## Volume per atom, Debye temperature, bulk modulus and minimum optical phonon frequency in crystals that contain molybdenum

The following table contains the volume per atom, Debye temperature, bulk modulus and minimum optical phonon frequency of 15 crystals that contain molybdenum. None of the values are measured. They were obtained from calculations with EAM in LAMMPS.

<table>
<tr><th>crystal</th><th>structure</th><th>volume per atom (Å³)</th><th>elastic Debye temperature (K)</th><th>bulk modulus (GPa)</th><th>min. optical phonon at Γ (cm⁻¹)</th></tr>
<tr><td>FePt2Mo</td><td>P4/mmm</td><td>14.27</td><td>243.5</td><td>200.69</td><td>70</td></tr>
<tr><td>FeMo7</td><td>Im-3m</td><td>15.20</td><td>458.3</td><td>233.82</td><td>135</td></tr>
<tr><td>WMo3</td><td>C2/m</td><td>15.76</td><td>432.4</td><td>294.52</td><td>128</td></tr>
<tr><td>W3Mo5</td><td>C2</td><td>15.77</td><td>420.9</td><td>285.44</td><td>101</td></tr>
<tr><td>W5Mo3</td><td>P2</td><td>15.83</td><td>401.2</td><td>297.94</td><td>97</td></tr>
<tr><td>TiMo3</td><td>P2/m</td><td>16.08</td><td>442.4</td><td>205.08</td><td>139</td></tr>
<tr><td>TaWMo2</td><td>P2/m</td><td>16.22</td><td>373.8</td><td>260.89</td><td>108</td></tr>
<tr><td>Ta2WMo3</td><td>Amm2</td><td>16.37</td><td>359.2</td><td>250.78</td><td>93</td></tr>
<tr><td>Ta2W3Mo</td><td>Cmm2</td><td>16.45</td><td>337.4</td><td>258.64</td><td>55</td></tr>
<tr><td>Ta2WMo2</td><td>C2/m</td><td>16.51</td><td>345.9</td><td>245.34</td><td>91</td></tr>
<tr><td>AgMo3</td><td>Pm-3n</td><td>16.58</td><td>441.6</td><td>249.45</td><td>128</td></tr>
<tr><td>Ta3WMo2</td><td>Amm2</td><td>16.72</td><td>326.4</td><td>234.76</td><td>81</td></tr>
<tr><td>Ta2WMo</td><td>Immm</td><td>16.74</td><td>322.9</td><td>234.16</td><td>107</td></tr>
<tr><td>Ta3Mo</td><td>P4/mmm</td><td>17.30</td><td>287.4</td><td>204.07</td><td>87</td></tr>
<tr><td>AgMo</td><td>R-3m</td><td>17.41</td><td>258.1</td><td>130.48</td><td>78</td></tr>
</table>

In this set, FeMo7 stands at the top in Debye temperature, with 458.3 K, and FePt2Mo at the bottom, with 243.5 K. In general, the minimum optical phonon frequency is higher where the Debye temperature is higher, with some exceptions.

Not every pair follows this rule. With 359.2 K against 322.9 K, Ta2WMo3 has a higher Debye temperature than Ta2WMo, but its minimum optical phonon frequency is lower: 93 cm⁻¹ compared with 107 cm⁻¹. Ta2W3Mo and Ta3Mo also do not follow the tendency. Of the two, Ta2W3Mo has the higher Debye temperature, 337.4 K against 287.4 K. Its minimum optical phonon frequency, however, is lower, at 55 cm⁻¹ against 87 cm⁻¹ for Ta3Mo.